### Crystals of space group C2/m that contain oxygen: formation energy and volume per atom

SevenNet calculations at the SevenNet-0 level gave the formation energy and volume per atom of 9 crystals of space group C2/m that contain oxygen shown in the table.

```
crystal       formation energy (eV/atom)  volume per atom (Å³)
Ga2O3                             -1.885                10.960
MgZnO2                            -2.043                 9.901
ZrSiGe2O8                         -2.237                10.089
Li5TaO5                           -2.371                10.054
TiO                               -2.478                10.799
Y4NbBi2SbO14                      -2.575                14.234
LiTaO3                            -2.690                12.349
MgZrO3                            -2.913                13.496
HfSiO4                            -3.054                12.258
```

There is a tendency for the formation energy to be lower in crystals whose volume per atom is larger. The trend is broken by Ga2O3 and Li5TaO5. With 10.960 Å³, Ga2O3 has a larger volume per atom than Li5TaO5 with 10.054 Å³, but the formation energy of Ga2O3 (-1.885 eV/atom) is higher than that of Li5TaO5 (-2.371 eV/atom). The formation energy ranges from -3.054 eV/atom for HfSiO4 to -1.885 eV/atom for Ga2O3.